The table below lists the maximum shift of a host atom, defect formation energy, outward shift of the neighbours and density of states near the Fermi level of 6 point defects in crystals that contain titanium, all of which were calculated with PBEsol in the unnamed code.

| crystal | crystal structure | defect | max. shift of a host atom (Å) | defect formation energy (eV) | mean outward shift of neighbours (Å) | DOS within 0.4 eV of the Fermi level (states/eV per atom) |
|---|---|---|---|---|---|---|
| Ti2CN | R-3m | C vacancy, cell of 27 atoms | 0.1 | 0.81 | 0.10 | 0.3 |
| Zr3Ti4N7 | C2/m | Ti vacancy (site 2 of 2), cell of 41 atoms | 0.2 | 3.36 | 0.11 | 0.4 |
| Zr2Ti3 | Cm | Zr-on-Ti antisite (site 4 of 6), cell of 30 atoms | 0.1 | -0.05 | 0.05 | 1.3 |
| Hf2Ti2NbN5 | R3m | Hf-on-Nb antisite, cell of 40 atoms | 0.1 | -1.41 | -0.01 | 0.4 |
| ZrTi3Si8 | Amm2 | Ti-on-Si antisite (next to 4 Si, 2 Ti and 2 Zr), cell of 36 atoms | 0.1 | 1.39 | 0.04 | 0.4 |
| TiNb2Mo4 | Fmm2 | Nb-on-Ti antisite, cell of 28 atoms | 0.0 | -0.07 | 0.01 | 0.8 |

A general tendency emerges from the data, in that a larger outward shift of the neighbours is usually found in crystals with a higher defect formation energy. Not all crystals follow the trend, as the Ti-on-Si antisite in ZrTi3Si8 and the C vacancy in Ti2CN show. The defect formation energy is higher for the Ti-on-Si antisite in ZrTi3Si8 (1.39 eV versus 0.81 eV), but the outward shift of the neighbours of the Ti-on-Si antisite in ZrTi3Si8, 0.04 Å, is smaller than that of the C vacancy in Ti2CN, 0.10 Å.

All defects considered are neutral, with energies given for atoms exchanged with the pure elements.